### Lattice parameter c, Young's modulus and Poisson's ratio across crystals of space group Cc that contain nitrogen

For 10 crystals of space group Cc that contain nitrogen, the table gives the lattice parameter c, Young's modulus and Poisson's ratio as calculated with PET-OMat-S in UPET.

\begin{tabular}{lrrr}
\hline
crystal & c (Å) & Young's modulus (GPa) & Poisson's ratio \\
\hline
YZnSiN3 & 5.133 & 179 & 0.303 \\
MgMnZnN3 & 5.150 & 142 & 0.326 \\
ZnInSiN3 & 5.225 & 216 & 0.271 \\
YAlGaN3 & 5.231 & 181 & 0.305 \\
TiMoN2 & 5.521 & 394 & 0.256 \\
RuWN2 & 5.690 & 219 & 0.332 \\
Hf2SiN4 & 5.753 & 199 & 0.290 \\
Ge2SiN4 & 5.838 & 293 & 0.262 \\
HfGe2N4 & 5.904 & 223 & 0.239 \\
Ge2SnN4 & 6.136 & 187 & 0.286 \\
\hline
\end{tabular}

At 0.332, the Poisson's ratio of RuWN2 is the highest in the table. At 0.239, that of HfGe2N4 is the lowest. Where the Poisson's ratio is higher, the Young's modulus is usually lower. RuWN2 and YZnSiN3 are an exception. With 0.332 against 0.303, RuWN2 has the higher Poisson's ratio, yet its Young's modulus of 219 GPa is higher than the 179 GPa of YZnSiN3. The Poisson's ratio averages 0.262 among the 3 crystals that contain germanium and 0.298 among the rest.